### Minimum direct gaps of crystals that contain lutetium

We use GPAW with revPBE to calculate the minimum direct gaps of 7 crystals that contain lutetium. The table shows the results. For the geometry, we rely on a prior relaxation with PBEsol. The column for mean atomic mass needs no calculation, since the formula alone determines it.

<table>
<tr><th>crystal</th><th>structure</th><th>minimum direct gap (eV)</th><th>mean atomic mass (u)</th></tr>
<tr><td>LuCuAsI</td><td>P3m1</td><td>1.3</td><td>110</td></tr>
<tr><td>LuGa2BiO6</td><td>P-3m1</td><td>2.4</td><td>62</td></tr>
<tr><td>LuCuPI</td><td>P3m1</td><td>1.7</td><td>99</td></tr>
<tr><td>LuCuIN</td><td>P3m1</td><td>1.3</td><td>95</td></tr>
<tr><td>LuScGa2O6</td><td>P-3m1</td><td>2.9</td><td>46</td></tr>
<tr><td>LuTaO4</td><td>P-4m2</td><td>2.7</td><td>70</td></tr>
<tr><td>LuCuSbI</td><td>P3m1</td><td>0.2</td><td>122</td></tr>
</table>

Most crystals follow one pattern here: the larger the minimum direct gap, the lower the mean atomic mass. Compared with LuCuIN, LuCuPI goes against the trend. It has a larger minimum direct gap, 1.7 eV instead of 1.3 eV, and still its mean atomic mass of 99 u is higher than the 95 u of LuCuIN. Here only one element changes, each time to the one below it in the same group, and the minimum direct gap drops every time (LuCuPI 1.7 eV, LuCuAsI 1.3 eV, LuCuSbI 0.2 eV).